Distance to the site's neighbours and change in volume per atom in calcium-doped crystals

The table lists the distance to the site's neighbours and change in volume per atom of 9 calcium-doped crystals, calculated with PET-OMAD-S in UPET 0.3.1.

| crystal | crystal structure | defect | mean distance to neighbours (Å) | change in volume (%) |
|---|---|---|---|---|
| SrYCoO4 | I4mm | Ca-doped, cell of 35 atoms | 2.55 | −0.924 |
| SrSiO3 | cubic perovskite | Ca-doped, cell of 40 atoms | 2.55 | −0.800 |
| NaGe3P3 | Pmc2_1 | Ca-doped, cell of 28 atoms | 2.98 | −0.713 |
| PbS | rock salt | Ca-doped, cell of 54 atoms | 2.86 | −0.382 |
| ScPtSb | half-Heusler | Ca-doped, cell of 48 atoms | 2.86 | 0.708 |
| InCuSe2 | I-42d | Ca-doped, cell of 32 atoms | 2.76 | 0.866 |
| CdS | wurtzite | Ca-doped, cell of 36 atoms | 2.66 | 1.089 |
| Pd | fcc | Ca-doped, cell of 27 atoms | 2.78 | 1.544 |
| Y3Sc2InN6 | P2/m | Ca-doped, cell of 24 atoms | 2.46 | 2.233 |

The change in volume per atom does not vary in any consistent way with the distance to the site's neighbours among these crystals. Ca-doped NaGe3P3 has the largest distance to the site's neighbours in the table, 2.98 Å. The smallest value, 2.46 Å, belongs to Ca-doped Y3Sc2InN6.